For 7 crystals that contain titanium, the table gives bulk modulus and volume per atom. The values come from PBEsol calculations that I run in Quantum ESPRESSO.

```
crystal      structure  bulk modulus (GPa)  volume per atom (Å³)
TiV2B6            R-3m              286.88                 7.888
TiTaNbC3          I4mm              312.01                10.648
TiGaNi2        Heusler              186.85                12.264
Ti2FeCo        Heusler              194.14                12.559
Ti3Ru4Si         Im-3m              248.61                13.566
TiPdGe    half-Heusler              150.55                16.986
ZrTi            P4/mmm              103.97                19.459
```

The volume per atom ranges from 7.888 Å³ for TiV2B6 up to 19.459 Å³ for ZrTi. The volume per atom and the bulk modulus mostly run against each other. A larger volume per atom usually comes with a lower bulk modulus. Ti3Ru4Si and TiGaNi2 go against this: Ti3Ru4Si has the larger volume per atom (13.566 Å³ against 12.264 Å³), yet its bulk modulus is higher, 248.61 GPa against 186.85 GPa.